PBE+U calculations in VASP supplied the band gap on the k-point mesh, net spin moment per atom and volume per atom of the 12 crystals of three elements in the following table. Zero stands for any gap under 0.1 eV.

```
crystal,gap on the k-point mesh (eV),net moment per atom (μB),volume per atom (Å³)
NaCrF4 (P2_1/c),3.67,0.000,13.4
Fe2SiO4 (Pnma),2.85,0.000,11.4
CoRhF5 (C2/c),0.84,0.429,13.2
V2GeO4 (I2_12_12_1),0.36,0.000,11.4
GdMnGe2 (Immm),0.00,1.156,18.7
Eu3Pd13B2 (P6/mmm),0.00,1.150,17.6
GdAl3Ni2 (P6/mmm),0.00,0.402,16.1
EuZnAs (P2_13),0.00,2.487,25.7
GdTiFe11 (Imm2),0.00,1.096,13.1
Gd6GaNi2 (Immm),0.00,4.971,25.6
Gd3Mn2Ge3 (Cmcm),0.00,1.926,21.1
Eu5NiPb3 (P6_3/mcm),0.00,3.941,33.4
```

The volume per atom and the net spin moment per atom broadly go together: crystals whose volume per atom is larger mostly have a larger net spin moment per atom. NaCrF4 and GdTiFe11 do not fit the pattern. With 13.4 Å³, NaCrF4 has a larger volume per atom than GdTiFe11 with 13.1 Å³, yet the net spin moment per atom of NaCrF4 (0.000 μB) is smaller than that of GdTiFe11 (1.096 μB). A mean volume per atom of 25.6 Å³ is found for the 3 crystals that contain europium, and of 16.0 Å³ for the rest.